Calculations with PBE+D3(BJ) in Quantum ESPRESSO 7.5 give the band gap and mean nearest-neighbour distance of the 10 crystals that contain sulfur shown in the table.

| crystal | structure | band gap (eV) | mean nearest-neighbour distance (Å) |
|---|---|---|---|
| AgSO3 | P2_1/m | 1.37 | 1.69 |
| ZnS3N | C2/m | 0.00 | 1.87 |
| Mg2SO | P4/mmm | 3.27 | 2.37 |
| SnS2 | rutile | 0.00 | 2.52 |
| Cd2SeS | P-4m2 | 0.75 | 2.57 |
| In4Se3S | C2/m | 0.46 | 2.61 |
| Ga5Te3S2 | I4/mmm | 0.00 | 2.65 |
| CdS | rock salt | 0.22 | 2.71 |
| BiSBr | Pnma | 1.86 | 2.77 |
| Rb2S | antifluorite | 2.07 | 3.34 |

The largest mean nearest-neighbour distance in the table belongs to Rb2S, with 3.34 Å. The smallest belongs to AgSO3, with 1.69 Å. Plotting the mean nearest-neighbour distance against the band gap for these entries gives no recognizable trend.